### Table of longitudinal speed of sound, lattice parameter a and minimum optical phonon frequency for crystals with the Heusler structure that contain palladium

The following table contains the calculated longitudinal speed of sound, lattice parameter a and minimum optical phonon frequency for 12 crystals with the Heusler structure that contain palladium. All values were obtained with PET-OMAD-S in UPET 0.3.1.

| crystal | longitudinal speed of sound (km/s) | a (Å) | min. optical phonon at Γ (cm⁻¹) |
|---|---|---|---|
| ScGaPd2 | 4.4 | 6.292 | 94.5 |
| YInPd2 | 4.1 | 6.688 | 78.3 |
| ScInPd2 | 4.4 | 6.482 | 94.1 |
| ScAlPd2 | 4.9 | 6.304 | 95.7 |
| LiAl2Pd | 5.7 | 6.047 | 192.2 |
| HfAlPd2 | 4.2 | 6.353 | 84.0 |
| HfGaPd2 | 3.9 | 6.340 | 87.1 |
| TiAlPd2 | 5.1 | 6.178 | 80.3 |
| LuPd2Pb | 3.3 | 6.721 | 68.7 |
| YPd2Pb | 3.6 | 6.780 | 66.4 |
| LuInPd2 | 3.7 | 6.621 | 81.7 |
| LuPd2Sn | 3.7 | 6.621 | 74.9 |

Of the crystals in the table, LiAl2Pd had the highest longitudinal speed of sound (5.7 km/s) and LuPd2Pb the lowest longitudinal speed of sound (3.3 km/s). The lattice parameter a tended to be smaller where the longitudinal speed of sound was higher, with some exceptions. Compared with HfGaPd2, ScInPd2 had a higher longitudinal speed of sound (4.4 km/s against 3.9 km/s) but a larger lattice parameter a (6.482 Å against 6.340 Å), contrary to the trend. A mean longitudinal speed of sound of 5.0 km/s was found for the 4 crystals that contain aluminium, against 3.9 km/s for the others.